The 18 point defects in crystals that contain hafnium in this table are compared by distance to the site's neighbours and change in volume per atom. The calculations used SevenNet-l3i5 and were run in SevenNet.

```
crystal     crystal structure                                           defect  mean distance to neighbours (Å)  change in volume (%)
HfTaNbC3                 P3m1                        V-doped, cell of 24 atoms                             2.20                  -1.3
ZrHf3O8                  P2/m                        N-doped, cell of 24 atoms                             2.13                   0.7
Zr2HfN3                  Immm                                          16.7% O                             2.34                   0.3
HfTa2C3                  Immm                                          16.7% B                             2.31                   1.4
HfTi4N4                  I4/m                       Bi-doped, cell of 36 atoms                             2.50                   3.1
ZrHfO4                  I-4m2                                            20% Y                             2.25                   2.1
Hf5Al2C3                 R-3m                                          11.1% B                             2.34                   0.7
Hf2S                 P6_3/mmc                        O-doped, cell of 24 atoms                             2.50                  -1.4
HfTiSi4                  Amm2                                            5% Ga                             2.68                   0.4
HfSi2                    Fddd                        V-doped, cell of 36 atoms                             2.88                  -1.8
HfO2                 P4_2/nmc                        N-doped, cell of 24 atoms                             2.10                  -0.4
Hf2TiC3                  P2/m                                         12.5% Sc                             2.36                   0.1
Zr2HfTiO8                Cmmm                        P-doped, cell of 24 atoms                             2.42                   5.4
HfTi2N3                 P-3m1                                           25% Zr                             2.27                   0.4
HfPtSi2                Pmc2_1  25% Au, −1.2% biaxial strain in the (010) plane                             2.71                   1.0
ZrHfN2                 P4/mmm                        V-doped, cell of 32 atoms                             2.23                  -1.1
Hf2TaNbC4                C2/m                                            25% Y                             2.42                   3.0
ZrHf3Ti2N6                 Pm                        S-doped, cell of 24 atoms                             2.39                   3.5
```

The change in volume per atom ranges from -1.8 % for V-doped HfSi2 to 5.4 % for P-doped Zr2HfTiO8. Sorted by distance to the site's neighbours, the crystals show no systematic order in change in volume per atom.